Below are bulk modulus and shear modulus of 6 crystals of space group Pm-3m that contain hydrogen. All values were calculated with PBEsol in GPAW.

| crystal | bulk modulus (GPa) | shear modulus (GPa) |
|---|---|---|
| K3NaH4 | 17 | 12.62 |
| KNa3H4 | 21 | 16.52 |
| Na3LiH4 | 27 | 23.68 |
| NaLi3H4 | 34 | 33.78 |
| Lu3TiH8 | 109 | 68.59 |
| LuTi3H8 | 136 | 40.24 |

Lu3TiH8 has the highest shear modulus at 68.59 GPa. K3NaH4 has the lowest shear modulus at 12.62 GPa. A higher bulk modulus generally goes with a higher shear modulus here, though not in every case. LuTi3H8 and Lu3TiH8 go against this: LuTi3H8 has the higher bulk modulus (136 GPa against 109 GPa) but the lower shear modulus (40.24 GPa against 68.59 GPa).